**Calculated Young's modulus, elastic constant C11 and longitudinal speed of sound for crystals that contain copper**

We have now calculated the Young's modulus, elastic constant C11 and longitudinal speed of sound for 16 crystals that contain copper, using EAM in LAMMPS, and the results are collected in the table.

| crystal | structure | Young's modulus (GPa) | C11 (GPa) | longitudinal speed of sound (km/s) |
|---|---|---|---|---|
| AlNiCu2 | P3m1 | 73.88 | 105.6 | 3.959 |
| AlCu3Ag | R3m | 75.27 | 157.0 | 4.336 |
| AlCu2Ag2 | R3m | 87.83 | 169.3 | 4.345 |
| AlCu7Ag8 | P3m1 | 87.93 | 161.0 | 4.096 |
| Zr2CuPt | P4/mmm | 104.07 | 148.9 | 4.231 |
| Al3Cu | Cu3Au type | 106.17 | 142.4 | 6.383 |
| ZrCu | CsCl type | 108.23 | 134.2 | 4.547 |
| Cu4Pt | R-3m | 111.39 | 210.8 | 3.970 |
| Co5CuAg2 | P3m1 | 120.63 | 210.2 | 4.703 |
| CuAg | P4/mmm | 124.52 | 272.9 | 4.527 |
| Cu3Ag | Cu3Au type | 132.05 | 180.0 | 4.753 |
| CoCu8 | I4/mmm | 135.63 | 222.6 | 4.763 |
| CoNiCu3Pt | P3m1 | 139.98 | 241.7 | 4.315 |
| NiCu6Pt | P-6m2 | 150.84 | 241.4 | 4.402 |
| Co5Cu3 | P-6m2 | 153.96 | 242.9 | 5.126 |
| Co2NiCu | P4/mmm | 181.64 | 217.8 | 5.412 |

As a rough rule here, the higher the elastic constant C11, the higher the Young's modulus. Compare CuAg with Co2NiCu. The elastic constant C11 is higher for CuAg (272.9 GPa against 217.8 GPa), but the Young's modulus of CuAg is lower (124.52 GPa against 181.64 GPa). If we take only the 5 crystals that contain aluminium, their mean elastic constant C11 is 147.1 GPa, while the rest of the table averages 211.2 GPa.